This table collects 16 crystals of space group Pm that contain nitrogen. Their band gap and effective hole mass were calculated with SIESTA at the PBE level. Structure relaxation was done in an earlier step, using PBEsol. The mean atomic mass is not a calculated result. It follows directly from the formula.

| crystal | band gap (eV) | hole mass (mₑ) | mean atomic mass (u) |
|---|---|---|---|
| Sc6AlIn3N10 | 1.14 | 0.6 | 39.06 |
| Y3Sc2InN6 | 0.55 | 0.4 | 46.29 |
| YAl2Ga4InN8 | 1.57 | 0.9 | 40.54 |
| Y2Sc4GaInN8 | 0.62 | 0.6 | 40.89 |
| Al2GaBN4 | 3.83 | 0.7 | 23.82 |
| Sc6Al3InN10 | 0.72 | 0.7 | 30.28 |
| YAl4Ga3N8 | 2.42 | 2.6 | 32.38 |
| ScAl4Ga3N8 | 3.16 | 0.9 | 29.63 |
| YScAl4N6 | 1.27 | 0.4 | 27.15 |
| HfSi5N8 | 2.91 | 1.2 | 30.78 |
| GaIn2BN4 | 0.84 | 0.3 | 45.78 |
| Si2GeN4 | 3.77 | 1.1 | 26.40 |
| V3Ga3N8 | 0.64 | 1.5 | 33.86 |
| ZrSi5N8 | 2.60 | 1.2 | 24.55 |
| NbZn2BiN4 | 0.84 | 0.7 | 61.08 |
| Si5PbN8 | 1.77 | 2.0 | 32.83 |

The band gap mostly runs against the mean atomic mass: when the mean atomic mass is higher, the band gap is usually smaller. One exception is YAl2Ga4InN8. Its mean atomic mass is higher than that of Sc6Al3InN10 (40.54 u against 30.28 u), yet its band gap is larger (1.57 eV against 0.72 eV).